Work function and mean nearest-neighbour distance of films with (110) faces

Using VASP with r2SCAN, I calculated the work function and mean nearest-neighbour distance of 15 films with (110) faces, as listed below.

```
crystal        crystal structure    film  work function (eV)  mean nearest-neighbour distance (Å)
VWSi4(110)                  C2/m   8.8 Å                5.04                                 2.51
Pd8Mo(110)                I4/mmm  11.6 Å                4.81                                 2.69
Al2CuIr(110)                Cmme   8.6 Å                4.79                                 2.51
VWGe4(110)                  C2/m   6.1 Å                4.78                                 2.57
V2RuMo(110)              Heusler   6.4 Å                4.77                                 2.55
ZnCdPt2(110)              P4/mmm   4.1 Å                4.71                                 2.70
Ta2NbRu3(110)             P4/mmm   6.4 Å                4.55                                 2.64
NbMo(110)              CsCl type   9.0 Å                4.46                                 2.72
In4Au(110)                  Ccce   5.6 Å                4.13                                 2.79
TiNbC2(110)               P4/mmm   6.6 Å                3.65                                 2.15
Zr5Te4(110)                 I4/m  22.8 Å                3.57                                 2.94
YAg(110)               CsCl type  12.7 Å                3.35                                 3.06
NaBi(110)                 P4/mmm  14.4 Å                3.07                                 3.27
Th(110)                      fcc   5.3 Å                3.01                                 3.45
Ac(110)                      fcc   9.8 Å                2.72                                 3.93
```

The smallest work function belonged to Ac(110) (2.72 eV) and the largest work function to VWSi4(110) (5.04 eV). There was a general tendency for a larger work function to go with a smaller mean nearest-neighbour distance. One exception was Pd8Mo(110): its work function was larger than that of TiNbC2(110) (4.81 eV against 3.65 eV), yet its mean nearest-neighbour distance was larger (2.69 Å against 2.15 Å). The 3 crystals that contain vanadium had a mean work function of 4.86 eV, against 3.90 eV for the rest.